For 11 crystals that contain germanium, SIESTA 5.4.2 calculations at the revPBE level give the band gaps shown below. Structural relaxation used a different method, PBEsol. The mean atomic mass is not a calculated result. It follows from the formula.

```
crystal    structure  mean atomic mass (u)  band gap (eV)
Si3GeO8         Cmmm                  23.7          3.833
Si3GeO8         Pmm2                  23.7          3.821
La2MgGeO6     P4/mmm                  47.1          3.088
Y2MgGeO6      P4/mmm                  37.1          2.787
ZnGeN2        Pna2_1                  41.5          1.988
HfGe2N4          R3m                  54.3          1.030
Si2GeC           R3m                  35.2          0.000
PtIrSiGe      P2_1/m                 122.0          0.000
SnGeSiC         P3m1                  57.9          0.000
Ir2Si2Ge      I4/mmm                 102.6          0.000
W2SiGe3           Cm                 102.3          0.000
```

- For the 4 crystals that contain oxygen, the mean band gap comes to 3.382 eV. The remaining crystals give 0.431 eV.
- By and large, the crystals with the higher mean atomic mass are those with the smaller band gap.
- Compare La2MgGeO6 with Si2GeC. With 47.1 u, La2MgGeO6 has the higher mean atomic mass (against 35.2 u), yet its band gap of 3.088 eV is larger than the 0.000 eV of Si2GeC.

Measured band gaps are usually larger than those from revPBE.